Calculated Young's modulus, elastic constant C44, transverse speed of sound and elastic constant C13 of crystals that contain barium

Calculations with MACE-MPA-0 in MACE 0.3.16 were made for 7 crystals that contain barium, and the Young's modulus, elastic constant C44, transverse speed of sound and elastic constant C13 obtained from them are listed below.

| crystal | Young's modulus (GPa) | C44 (GPa) | transverse speed of sound (km/s) | C13 (GPa) |
|---|---|---|---|---|
| Ba2HfTiO6 (P4/mmm) | 247.30 | 102 | 3.739 | 98.5 |
| BaHf2PbO6 (P4/mmm) | 229.26 | 80 | 3.154 | 96.0 |
| BaTiAl2O6 (P4/mmm) | 210.08 | 65 | 3.940 | 96.0 |
| BaCaTa2O6 (P4/mmm) | 161.44 | 33 | 2.774 | 92.7 |
| BaSc2Si2O8 (P-3c1) | 66.31 | 22 | 2.847 | 50.2 |
| BaTiSO2 (P4/mmm) | 156.90 | 51 | 3.503 | 47.6 |
| K2BaS2 (P-3m1) | 31.47 | 14 | 2.097 | 17.4 |

The Young's modulus ranged from 31.47 GPa for K2BaS2 to 247.30 GPa for Ba2HfTiO6. As a tendency, the Young's modulus increased along with the elastic constant C44 across the table. One exception was BaTiSO2: its elastic constant C44 was higher than that of BaCaTa2O6 (51 GPa against 33 GPa), yet its Young's modulus, 156.90 GPa, was lower than the 161.44 GPa of BaCaTa2O6.